The table below lists the band gap and maximum atomic spin moment of 10 crystals of three elements, calculated with PBEsol+U in SIESTA 5.4.2. The crystal structures used in these calculations had previously been relaxed with PBE. The mean atomic mass requires no calculation of the kind reported here, since it is fixed by the chemical formula.

| crystal | band gap (eV) | mean atomic mass (u) | max. spin moment of an atom (μB) |
|---|---|---|---|
| MgMnF4 (P4/mmm) | 3.69 | 25.87 | 4.716 |
| MgNiO2 (P-3m1) | 2.18 | 28.75 | 1.738 |
| TiCoO3 (R-3) | 1.53 | 30.96 | 2.634 |
| MnZnF4 (P4/mmm) | 2.46 | 32.72 | 4.718 |
| SrMnF4 (I4/mcm) | 3.30 | 36.43 | 4.727 |
| RbNiF3 (P6_3/mmc) | 4.68 | 40.23 | 1.753 |
| SrCrO2 (P4/mmm) | 0.77 | 42.90 | 3.550 |
| RbNiCl3 (P6_3/mmc) | 2.86 | 50.10 | 1.637 |
| Ta2Mn2O7 (Fd-3m) | 1.88 | 53.07 | 4.779 |
| RbNiBr3 (P6_3/mmc) | 2.28 | 76.77 | 1.600 |

The maximum atomic spin moment ranges from 1.600 μB for RbNiBr3 to 4.779 μB for Ta2Mn2O7. For the crystals listed, mean atomic mass and maximum atomic spin moment appear to be unrelated, at least in any clear way.